We calculated the mean nearest-neighbour distance, density of states near the Fermi level and density of 12 crystals that contain gold with WC, using SIESTA, and collected the results in the table below. The mean atomic mass is not a calculated result. It follows directly from the formula.

\begin{tabular}{lrrrrr}
\hline
crystal & structure & mean nearest-neighbour distance (Å) & mean atomic mass (u) & DOS within 0.2 eV of the Fermi level (states/eV per atom) & density (g/cm³) \\
\hline
Ni3Au & Cu3Au type & 2.5783 & 93.26 & 1.701 & 12.78 \\
AuPt & CsCl type & 2.7636 & 196.03 & 0.794 & 20.03 \\
BaAu2SnO4 & P-3m1 & 2.0847 & 89.25 & 0.687 & 7.91 \\
InNiAu2 & I-4m2 & 2.8478 & 141.86 & 0.498 & 14.41 \\
Ag2AuPd3 & Amm2 & 2.7900 & 122.00 & 0.491 & 12.84 \\
InNi2AuSb & P3m1 & 2.5907 & 110.19 & 0.410 & 10.78 \\
Ag2AuSn3 & Cmmm & 3.0433 & 128.14 & 0.379 & 9.99 \\
Au2SnPbO4 & P-3m1 & 2.0940 & 97.98 & 0.351 & 9.53 \\
Au2PtSnO4 & P-3m1 & 2.0965 & 96.47 & 0.344 & 10.73 \\
InAuO & P4/mmm & 2.3470 & 109.26 & 0.340 & 10.47 \\
Cu3Au & P-6m2 & 2.5481 & 96.90 & 0.308 & 12.13 \\
Cu3Au & Cu3Au type & 2.6294 & 96.90 & 0.285 & 12.52 \\
\hline
\end{tabular}

Looking at the mean nearest-neighbour distance, Ag2AuSn3 comes out on top with 3.0433 Å, and BaAu2SnO4 comes last with 2.0847 Å. Crystals with a larger mean nearest-neighbour distance tend to have a higher mean atomic mass as well, though not in every case. For Ni3Au against Au2SnPbO4 it works the other way: the larger mean nearest-neighbour distance belongs to Ni3Au (2.5783 Å against 2.0940 Å), but the mean atomic mass of Ni3Au is lower (93.26 u against 97.98 u). For AuPt the mean nearest-neighbour distance is 2.7636 Å and for Ag2AuPd3 it is 2.7900 Å, which is nearly the same. The mean atomic masses differ clearly, though, at 196.03 u and 122.00 u.